Calculations with PBE in ABINIT gave the minimum direct gaps of 10 crystals that contain aluminium. The table below shows the results. The column for mean atomic mass is taken from the formula of each crystal. It is not a calculated result.

| crystal | structure | minimum direct gap (eV) | mean atomic mass (u) |
|---|---|---|---|
| AlGaSbAs | R3m | 0.2 | 73.35 |
| InAlSb2 | P-4m2 | 0.3 | 96.33 |
| AlGa5As5P | P3m1 | 0.5 | 65.10 |
| AlInAsP | P3m1 | 0.6 | 61.92 |
| Al2Ga2As3P | Cm | 0.9 | 56.14 |
| AlGa3As2P2 | Pmm2 | 1.1 | 55.99 |
| Al2Ga3BN6 | P3m1 | 2.7 | 29.83 |
| RbAlO2 | Fd-3m | 3.4 | 36.11 |
| ScAl2N3 | Cm | 3.5 | 23.49 |
| LuYAl2O6 | R32 | 5.3 | 41.38 |

LuYAl2O6 has the largest minimum direct gap in the table (5.3 eV). The smallest belongs to AlGaSbAs (0.2 eV). Crystals with a higher mean atomic mass mostly have a smaller minimum direct gap.

LuYAl2O6 and Al2Ga3BN6 are an exception. LuYAl2O6 has the higher mean atomic mass (41.38 u against 29.83 u). Yet its minimum direct gap is larger, at 5.3 eV against 2.7 eV. The mean minimum direct gap is 0.7 eV for the 5 crystals that contain arsenic. It is 3.0 eV for the rest.